Listed below are 16 point defects in crystals that contain silicon with their change in volume per atom and distance to the site's neighbours, as computed with r2SCAN in VASP.

| crystal | crystal structure | defect | change in volume (%) | mean distance to neighbours (Å) |
|---|---|---|---|---|
| SiC | R3m | 12.5% Ge | 8.545 | 2.407 |
| SiGe2 | P3m1 | 12.5% Sb | 5.084 | 2.579 |
| MoSi2 | P6_222 | Sb-doped, cell of 27 atoms | 3.008 | 2.722 |
| NbReSi | P-62m | 16.7% Ge | 1.409 | 2.505 |
| ScNbSi2O8 | I-4m2 | Hf-doped, cell of 48 atoms | 0.996 | 2.184 |
| ZrSiS | P4/nmm | 25% Ga | 0.919 | 2.690 |
| MoSi | P2_13 | 6.25% Ga | 0.545 | 2.811 |
| Ge2SiN4 | spinel | Ga-doped, cell of 28 atoms | 0.513 | 2.035 |
| SiGeSn | P3m1 | As-doped, cell of 24 atoms | 0.418 | 2.626 |
| Si3C | P-4m2 | 8.33% Al | 0.351 | 2.337 |
| ZnSiO3 | R3m | 8.33% N | 0.312 | 1.811 |
| Si5Ge7 | P3m1 | 5% P | −0.001 | 2.424 |
| Si3Sn2 | C2/m | 12.5% In | −0.103 | 2.641 |
| Mg14SiSb | P-6m2 | 7.14% Li | −1.073 | 3.135 |
| SiSn | I-4m2 | 16.7% B | −6.780 | 2.136 |
| Si3Ge2 | C2/m | 16.7% Co | −12.183 | 2.355 |

Of the crystals listed, Mg14SiSb with 7.14% Li has the largest distance to the site's neighbours (3.135 Å) and ZnSiO3 with 8.33% N the smallest (1.811 Å). For these crystals, the distance to the site's neighbours and the change in volume per atom appear unrelated. SiC with 12.5% Ge and Si5Ge7 with 5% P differ little in distance to the site's neighbours, 2.407 Å compared with 2.424 Å, but considerably in change in volume per atom, 8.545 % compared with −0.001 %.